Computed lattice parameter c, formation energy and density for crystals of space group C222 that contain antimony

For 9 crystals of space group C222 that contain antimony I computed the lattice parameter c, formation energy and density with PBEsol. The calculations were carried out in SIESTA 5.4.2, and the table summarizes the results.

| crystal | c (Å) | formation energy (eV/atom) | density (g/cm³) |
|---|---|---|---|
| InBSb2 | 8.287 | 0.51 | 6.8 |
| GaInSb2 | 8.028 | -0.01 | 7.0 |
| AuBi8Sb | 6.989 | 0.09 | 10.6 |
| In2SbP | 7.832 | 0.07 | 6.6 |
| In8AuSb | 6.512 | -0.04 | 7.9 |
| AuSn8Sb | 6.721 | -0.01 | 7.7 |
| In2SbAs | 8.004 | -0.01 | 7.1 |
| In3SbP2 | 6.137 | -0.12 | 5.1 |
| InAlSb2 | 8.099 | 0.00 | 6.3 |

As a rule, though not without exception, a crystal with a higher formation energy also has a larger lattice parameter c here. I find a departure from this tendency in AuBi8Sb and GaInSb2. The formation energy is 0.09 eV/atom for AuBi8Sb and -0.01 eV/atom for GaInSb2, so it is higher for AuBi8Sb, yet the lattice parameter c of AuBi8Sb, 6.989 Å, is smaller than the 8.028 Å of GaInSb2.